The table lists the mean nearest-neighbour distance, band gap and formation energy of 11 crystals that contain barium. All values were calculated with revTPSS in VASP. Whether each crystal can be made is not settled by such calculations. Some of them exist only on paper.

| crystal | structure | mean nearest-neighbour distance (Å) | band gap (eV) | formation energy (eV/atom) |
|---|---|---|---|---|
| Ba3GeO | Pm-3m | 2.900 | 0.0 | −1.3801 |
| Ba3SnO | Pm-3m | 2.948 | 0.0 | −1.5062 |
| Ba2Ta2O7 | Fd-3m | 2.121 | 1.2 | −2.8691 |
| BaSn2PbO6 | Amm2 | 2.187 | 1.3 | −1.8636 |
| BaTi2PbO6 | Amm2 | 2.076 | 1.7 | −2.7580 |
| Ba2CaMoO6 | Fm-3m | 2.176 | 2.1 | −2.7153 |
| Ba2ZrPbO6 | Fm-3m | 2.282 | 2.3 | −2.5625 |
| BaZrAl2O6 | I-42m | 2.023 | 3.0 | −2.9931 |
| BaHfAl2O6 | I-42m | 2.019 | 3.4 | −2.9881 |
| BaZr2PbO6 | I4mm | 2.191 | 3.4 | −2.9392 |
| Ba2ZrSnO6 | Fm-3m | 2.259 | 4.2 | −2.8609 |

Compare Ba2Ta2O7 with Ba2ZrSnO6. Their values of formation energy are close, at −2.8691 eV/atom and −2.8609 eV/atom. Their values of band gap are not: 1.2 eV and 4.2 eV. As a tendency, the band gap is smaller in crystals whose formation energy is higher. This does not hold for every pair. Ba2ZrPbO6 does not fit the pattern when set beside Ba2Ta2O7. Its formation energy is higher (−2.5625 eV/atom against −2.8691 eV/atom). Its band gap is larger (2.3 eV against 1.2 eV). The band gap averages 3.2 eV over the 4 crystals that contain zirconium. Over the rest it averages 1.4 eV.